# Point defects in crystals that contain oxygen: change in volume per atom and distance to the site's neighbours

This page collects calculated change in volume per atom and distance to the site's neighbours for 7 point defects in crystals that contain oxygen. The calculations used revPBE+D3(BJ) as implemented in CP2K.

| crystal | crystal structure | defect | change in volume (%) | mean distance to neighbours (Å) |
|---|---|---|---|---|
| SnO | P4/nmm | P-doped, cell of 32 atoms | 2.27 | 2.513 |
| SiSn3O8 | R-3 | F-doped, cell of 24 atoms | 6.23 | 2.188 |
| MgZnO2 | R-3m | 25% Au, −1.5% biaxial strain in the (0001) plane | 4.57 | 2.292 |
| MgIn4CdO8 | F-43m | 12.5% H | 1.70 | 2.268 |
| Cs2O | R-3m | 25% N | 4.52 | 2.982 |
| LiH2BrO | Cmcm | 25% Te | 4.04 | 2.426 |
| SiGeO4 | P-42_1m | Ga-doped, cell of 24 atoms | 1.11 | 1.948 |

At the two ends of the change in volume per atom range are F-doped SiSn3O8, with 6.23 %, and Ga-doped SiGeO4, with 1.11 %. The change in volume per atom varies without a clear pattern when the crystals are ordered by distance to the site's neighbours.